**Films with (001) faces that contain oxygen: mean nearest-neighbour distance and surface energy**

Using LAMMPS with rigid-ion Morse, mean nearest-neighbour distance and surface energy were computed for 11 films with (001) faces that contain oxygen, and these values make up the table below.

```
crystal         crystal structure    film  mean nearest-neighbour distance (Å)  surface energy (J/m²)
SrO(001)                rock salt   7.7 Å                               2.5726                   0.59
Ba2ZrO4(001)               I4/mmm  13.4 Å                               2.3009                   0.62
Ba2SnO4(001)               I4/mmm   6.6 Å                               2.2960                   0.62
MnO(001)                rock salt  11.1 Å                               2.2188                   0.96
LiScO2(001)              P4_12_12   6.6 Å                               1.9722                   1.32
Ti2GeSnO8(001)               Immm   9.8 Å                               1.8806                   1.76
MgSn2O5(001)                 Cmcm  10.2 Å                               1.9571                   1.99
Mg4ZnO5(001)                 Immm  22.4 Å                               2.0871                   2.04
ScAlO3(001)                  Pnma   9.8 Å                               1.9206                   2.28
SnO2(001)                  rutile   6.4 Å                               1.9452                   2.42
Al2O3(001)                   C2/m  21.9 Å                               1.7284                   2.47
```

At the top of the range stands Al2O3(001), with a surface energy of 2.47 J/m². At the bottom stands SrO(001), with 0.59 J/m². If the rows are compared pairwise, the one with the larger mean nearest-neighbour distance usually has the lower surface energy. Mg4ZnO5(001) runs against this trend. Its mean nearest-neighbour distance is larger than that of Ti2GeSnO8(001) (2.0871 Å against 1.8806 Å), yet its surface energy is higher (2.04 J/m² against 1.76 J/m²). For LiScO2(001) the mean nearest-neighbour distance is 1.9722 Å, for SnO2(001) it is 1.9452 Å, nearly equal. Their surface energy, however, is 1.32 J/m² and 2.42 J/m² respectively.